The band gap, effective hole mass, energy above the bulk and mean nearest-neighbour distance below were calculated for 12 single layers that contain selenium with rev-vdW-DF2, using VASP.

```
crystal,band gap (eV),hole mass (mₑ),energy above the bulk (J/m²),mean nearest-neighbour distance (Å)
ZrHf2Se6,0.5,0.173,0.331,2.6748
Sb4Te2Se3S,0.8,0.504,0.371,2.8717
Pt2SnSe4S2,1.6,0.945,0.273,2.4783
W2TeSe3,1.4,0.475,0.371,2.5743
WMoSe4,1.5,0.552,0.369,2.5376
Sb2Se3,0.8,0.611,0.467,2.7292
In4Te2SeS,0.9,0.213,0.257,2.7186
GaSb3Te2SeS3,0.4,0.626,0.339,2.6698
WMoSeS3,1.7,0.530,0.369,2.4284
W2Te3Se,1.2,0.460,0.369,2.6406
W4Se7S,1.6,0.453,0.358,2.4990
CdPSe3,1.3,0.525,0.286,2.3397
```

WMoSeS3 has the largest band gap in the table, 1.7 eV, and GaSb3Te2SeS3 the smallest band gap, 0.4 eV. Mean nearest-neighbour distance and band gap mostly run opposite: a larger mean nearest-neighbour distance usually comes with a smaller band gap. Compare W4Se7S and CdPSe3: the mean nearest-neighbour distance of W4Se7S is larger (2.4990 Å against 2.3397 Å), but its band gap is larger (1.6 eV against 1.3 eV). Crystals that contain antimony (3 in the table) average 0.7 eV in band gap, the rest 1.3 eV.